Crystals that contain tantalum: minimum direct gap, mean nearest-neighbour distance, density and effective hole mass

Calculations with r2SCAN in VASP 6.6.1 gave the minimum direct gap, mean nearest-neighbour distance, density and effective hole mass of the 11 crystals that contain tantalum in this table.

| crystal | minimum direct gap (eV) | mean nearest-neighbour distance (Å) | density (g/cm³) | hole mass (mₑ) |
|---|---|---|---|---|
| Ta2O5 (Pmmn) | 3.409 | 1.9160 | 7.557 | 2.15 |
| Ta3NbO10 (Pmm2) | 2.910 | 1.9300 | 7.575 | 1.82 |
| Ta2Zn4O9 (P-3c1) | 3.601 | 1.9532 | 7.730 | 1.48 |
| LaLuTaNbO8 (P2) | 4.176 | 1.9846 | 7.698 | 2.00 |
| TaGaC2 (P6_3mc) | 1.409 | 2.0219 | 8.407 | 2.76 |
| TaAlPb2O6 (Pmm2) | 1.889 | 2.0718 | 9.735 | 0.51 |
| TaAgO3 (Fd-3m) | 1.914 | 2.1101 | 7.883 | 1.13 |
| La3Y3Ta2O14 (C2) | 4.318 | 2.1186 | 6.704 | 2.10 |
| RbTaN2 (R-3m) | 2.098 | 2.3232 | 8.361 | 0.36 |
| Rb2TaAgS4 (Fddd) | 2.851 | 2.6177 | 4.037 | 1.54 |
| TaRuBi (half-Heusler) | 1.118 | 2.7159 | 13.217 | 0.64 |

As a tendency, the minimum direct gap is smaller where the density is higher. LaLuTaNbO8 breaks this tendency: its density is higher than that of Rb2TaAgS4 (7.698 g/cm³ against 4.037 g/cm³), yet its minimum direct gap is larger (4.176 eV against 2.851 eV).